Band gaps of crystals that contain gallium

Calculations with LDA (VWN) in FLEUR were carried out for 13 crystals that contain gallium, and the resulting band gaps are tabulated below. All structures had been relaxed with rev-vdW-DF2 before the values were calculated. Values of the mean atomic mass derive from the formula rather than from the calculations.

| crystal | structure | band gap (eV) | mean atomic mass (u) |
|---|---|---|---|
| Ga2NiS4 | C2/m | 0.00 | 46.6 |
| GaGe2BiTe5 | P3m1 | 0.00 | 118.0 |
| Ga2FeS4 | P-3m1 | 0.00 | 46.2 |
| GaInBiCl | P3m1 | 0.00 | 107.2 |
| Ga2Ge2Se5 | P-3m1 | 0.00 | 75.5 |
| GaGe2SbS5 | P3m1 | 0.25 | 55.2 |
| GaP | P6_3/mmc | 0.47 | 50.3 |
| Ga2Ge2O5 | P-3m1 | 0.68 | 40.5 |
| Ga2PF | R3m | 0.79 | 47.4 |
| GaI | C2/m | 0.91 | 98.3 |
| Ga2PBr | R3m | 1.19 | 62.6 |
| GaN | P6_3/mmc | 1.32 | 41.9 |
| Ga2PCl | R3m | 1.56 | 51.5 |

Along Ga2PF 0.79 eV, Ga2PCl 1.56 eV, Ga2PBr 1.19 eV, where only one element changes down a group, the band gap shows no steady trend. For these crystals, the band gap shows no clear dependence on the mean atomic mass. Ga2NiS4 and Ga2PF have nearly the same mean atomic mass (46.6 u and 47.4 u), but their band gap differs clearly (0.00 eV and 0.79 eV). Some of these crystals are hypothetical, and calculations of this kind do not show whether all of them can be made.